## Selected crystals that contain magnesium and their calculated density and elastic constant C12

Listed below are 9 crystals that contain magnesium together with their density and elastic constant C12. These quantities were computed with PET-MAD-S 1.6, and the calculations were run in UPET.

| crystal | density (g/cm³) | C12 (GPa) |
|---|---|---|
| Li6Mg5Al (P3m1) | 1.31 | 17.5 |
| MgZn4Te3Se2 (I-4m2) | 5.10 | 22.0 |
| Mg2Zn3CdTe6 (P3m1) | 4.97 | 27.3 |
| SrMg2P2 (P-3m1) | 2.83 | 27.6 |
| Mg2Zn3HgTe6 (P3m1) | 5.35 | 27.9 |
| La3Mg (Cu3Au type) | 5.55 | 33.1 |
| MgGaIn (I-4m2) | 4.80 | 34.6 |
| MgZnSe2 (R3m) | 4.20 | 36.8 |
| Ba2MgWS6 (Fm-3m) | 4.84 | 41.3 |

The elastic constant C12 ranges from 17.5 GPa for Li6Mg5Al to 41.3 GPa for Ba2MgWS6. Within this table, the density and the elastic constant C12 show no clear relation to each other.